Crystals of space group P-6m2 that contain oxygen: density of states near the Fermi level, lattice parameter a and formation energy

Here we collect the density of states near the Fermi level, lattice parameter a and formation energy of 7 crystals of space group P-6m2 that contain oxygen. The values come from calculations with PBE+D3(BJ), run in VASP 6.6.1.

```
crystal    DOS within 0.2 eV of the Fermi level (states/eV per atom)  a (Å)  formation energy (eV/atom)
VWO4                                                            0.31   2.79                     -1.9798
TaWO4                                                           0.49   2.90                     -2.0770
NbWO4                                                           0.43   2.90                     -2.0604
In2CdGeO6                                                       0.09   3.51                     -1.3544
IrWO4                                                           0.97   2.89                     -0.7700
VInSe2O2                                                        0.44   2.84                     -0.8725
TiMoSe2O2                                                       0.62   2.94                     -1.1941
```

In2CdGeO6 has the largest lattice parameter a in the table, 3.51 Å. VWO4 has the smallest, 2.79 Å. The formation energy and the lattice parameter a show no clear relation in this table. The mean lattice parameter a is 2.87 Å for the 4 crystals that contain tungsten. It is 3.10 Å for the remaining ones.